### Fluorine interstitials: maximum shift of a host atom and maximum atomic spin moment

Calculations with PBE in GPAW provided the maximum shift of a host atom and maximum atomic spin moment of the 6 fluorine interstitials in the table.

<table>
<tr><th>crystal</th><th>crystal structure</th><th>defect</th><th>max. shift of a host atom (Å)</th><th>max. spin moment of an atom (μB)</th></tr>
<tr><td>GeC3</td><td>P-4m2</td><td>F interstitial, cell of 33 atoms</td><td>1.76</td><td>0.19</td></tr>
<tr><td>Ge3N4</td><td>I-43d</td><td>F interstitial, cell of 29 atoms</td><td>0.26</td><td>0.05</td></tr>
<tr><td>Ba2ZrSnO6</td><td>P4/mmm</td><td>F interstitial, cell of 31 atoms</td><td>1.70</td><td>0.33</td></tr>
<tr><td>KInS2</td><td>R-3m</td><td>F interstitial, cell of 29 atoms</td><td>0.35</td><td>0.06</td></tr>
<tr><td>AlGaCu2S4</td><td>P-3m1</td><td>F interstitial, cell of 33 atoms</td><td>0.18</td><td>0.18</td></tr>
<tr><td>SnO2</td><td>P4_2/mnm</td><td>F interstitial, cell of 25 atoms</td><td>0.36</td><td>0.28</td></tr>
</table>

Crystals with a larger maximum shift of a host atom tend to have a larger maximum atomic spin moment, although not without exception. One deviation concerns the F interstitial in GeC3 and the F interstitial in Ba2ZrSnO6: with 1.76 Å against 1.70 Å, the F interstitial in GeC3 has the larger maximum shift of a host atom, yet its maximum atomic spin moment, 0.19 μB, is smaller than the 0.33 μB of the F interstitial in Ba2ZrSnO6. The largest maximum atomic spin moment in the table is found for the F interstitial in Ba2ZrSnO6, with 0.33 μB. The smallest maximum atomic spin moment is that of the F interstitial in Ge3N4, with 0.05 μB.